# Computed surface energy and mean nearest-neighbour distance of selected films with (10-11) faces

Using EAM as implemented in LAMMPS 22 Jul 2025, the surface energy and mean nearest-neighbour distance of 7 films with (10-11) faces were calculated. The results are shown below.

```
crystal        crystal structure    film  surface energy (J/m²)  mean nearest-neighbour distance (Å)
Ni2Pt(10-11)               P-3m1  10.7 Å                  2.359                                 2.47
Cu3Pd2(10-11)               R-3m   7.0 Å                  1.692                                 2.54
Ru(10-11)                    hcp   4.1 Å                  2.988                                 2.63
Pd4Mo(10-11)                R-3m   9.5 Å                  1.764                                 2.67
Ag2Au(10-11)           CdI2 type   9.6 Å                  0.915                                 2.81
Ag(10-11)                   R-3m   9.8 Å                  0.652                                 2.86
Zr(10-11)                    hcp  12.1 Å                  1.342                                 3.16
```

The surface energy is highest for Ru(10-11) and lowest for Ag(10-11), with values of 2.988 J/m² and 0.652 J/m². Crystals with a larger mean nearest-neighbour distance mostly have a lower surface energy. For Ru(10-11) (mean nearest-neighbour distance 2.63 Å, surface energy 2.988 J/m²) and Ni2Pt(10-11) (mean nearest-neighbour distance 2.47 Å, surface energy 2.359 J/m²), the tendency fails: the larger mean nearest-neighbour distance belongs to Ru(10-11), yet its surface energy is higher.